Calculated formation energy, volume per atom and maximum atomic spin moment across crystals that contain chromium

Using PBE+U in VASP 6.6.1, we calculated the formation energy, volume per atom and maximum atomic spin moment of 14 crystals that contain chromium, and the results are listed below. The mean atomic mass is not a calculated result. It follows directly from the formula. Calculations of this kind say nothing about whether all these crystals can be made. Some of them exist only as predictions.

```
crystal      structure  formation energy (eV/atom)  volume per atom (Å³)  mean atomic mass (u)  max. spin moment of an atom (μB)
Ba3CrRh2O9    P6_3/mmc                       -2.26                  13.6                    54                              2.77
CsNaCrF6          Imma                       -2.88                  17.3                    36                              2.05
SrCrI6O18           R3                       -1.16                  15.8                    46                              2.17
KCr4F13            I-4                       -2.84                  12.1                    27                              2.91
RbCrAsO4           P-1                       -1.97                  17.6                    39                              3.75
Rb3CrGe2O7    P6_3/mmc                       -2.07                  16.0                    44                              2.91
NaLaCrO4        P4/nmm                       -2.68                  13.1                    40                              2.08
CaCrF5            C2/c                       -3.58                  14.8                    27                              2.90
CrNi4GeO8        F-43m                       -1.61                  10.3                    35                              1.82
Cr3Bi2SbO9        C2/m                       -1.98                  12.3                    56                              2.91
CrRh2BiO6           R3                       -1.48                  12.0                    56                              2.97
Cr2Co2O7          Fdd2                       -1.58                  13.1                    30                              2.86
CrAg8O6         P6_3cm                       -0.55                  15.5                    67                              1.91
SrCr3Bi4O12       Im-3                       -1.80                  14.4                    64                              3.61
```

The table spans maximum atomic spin moment values from 1.82 μB for CrNi4GeO8 up to 3.75 μB for RbCrAsO4. There is no obvious link between mean atomic mass and maximum atomic spin moment among these crystals. The 3 crystals that contain bismuth have a mean maximum atomic spin moment of 3.16 μB. The rest average 2.56 μB.